The following table holds density of states at the Fermi level and mean nearest-neighbour distance of 7 crystals that contain gold, as computed with LDA in VASP.

| crystal | structure | DOS at the Fermi level (states/eV per atom) | mean nearest-neighbour distance (Å) |
|---|---|---|---|
| Ag2Au3Pt | P4mm | 0.346 | 2.8107 |
| CdAuSb | P4/nmm | 0.313 | 2.7949 |
| In2Au | CdI2 type | 0.339 | 2.7872 |
| LiAuSb | P4/nmm | 0.463 | 2.7422 |
| AuPdSb | P4/nmm | 0.477 | 2.6805 |
| MnAuSb | P4/nmm | 0.668 | 2.6057 |
| CoAuSn2 | Imm2 | 0.535 | 2.5800 |

For the mean nearest-neighbour distance, Ag2Au3Pt leads the table with 2.8107 Å, and CoAuSn2 comes last with 2.5800 Å. We see a general tendency for a higher density of states at the Fermi level to go with a smaller mean nearest-neighbour distance. Not every pair follows the pattern. For Ag2Au3Pt and CdAuSb, the densities of states at the Fermi level are 0.346 states/eV per atom and 0.313 states/eV per atom, so Ag2Au3Pt has the higher density of states at the Fermi level, yet the mean nearest-neighbour distances are 2.8107 Å and 2.7949 Å, and the mean nearest-neighbour distance of Ag2Au3Pt is the larger one.